Table of transverse speed of sound, Poisson's ratio and formation energy for crystals that contain rhodium

This table holds 17 crystals that contain rhodium. Its columns give the transverse speed of sound, Poisson's ratio and formation energy. All values came from SevenNet-0 calculations in SevenNet.

```
crystal         structure  transverse speed of sound (km/s)  Poisson's ratio  formation energy (eV/atom)
Al2CoRh            P4/mmm                              2.72           0.3721                       −0.86
Co2Rh           CdI2 type                              2.59           0.3562                        0.06
Fe2Ni5Rh             Pmmm                              2.49           0.3533                       −0.01
Al5Co2Rh3            C2/m                              2.43           0.3892                       −0.91
FeCoPtRh             Pmmm                              2.36           0.3088                       −0.12
Rh2SiGe            Pmc2_1                              2.20           0.3794                       −0.69
Al6Co2Pt2RhRu        I4mm                              2.16           0.3955                       −0.88
MnGaNiRh             Pmmm                              2.08           0.3732                       −0.36
PtRhMo2              Pmm2                              2.06           0.3998                       −0.36
TaCo3Rh3W           P-4m2                              2.04           0.3836                       −0.26
Co2Rh3Ru7           P-62m                              2.00           0.4013                        0.11
Ni2Pt2RhRu             C2                              2.00           0.3943                        0.02
Rh2W                 Cmcm                              1.97           0.4080                       −0.35
Co2RhMo              P3m1                              1.95           0.4008                        0.06
AgRh2Ru              P3m1                              1.95           0.4057                        0.23
MnZnNiRh             Pmmm                              1.67           0.4171                       −0.24
NaLi2Lu3Rh3Sb3       Imm2                              1.40           0.4159                       −0.67
```

The transverse speed of sound was highest for Al2CoRh (2.72 km/s) and lowest for NaLi2Lu3Rh3Sb3 (1.40 km/s). We saw a tendency in the table. Where the transverse speed of sound was higher, the Poisson's ratio was mostly lower. The tendency failed for Al2CoRh and FeCoPtRh. Al2CoRh had a higher transverse speed of sound (2.72 km/s against 2.36 km/s). But its Poisson's ratio of 0.3721 was higher than the 0.3088 of FeCoPtRh. The 3 crystals that contain aluminium had a mean transverse speed of sound of 2.44 km/s. The others averaged 2.05 km/s.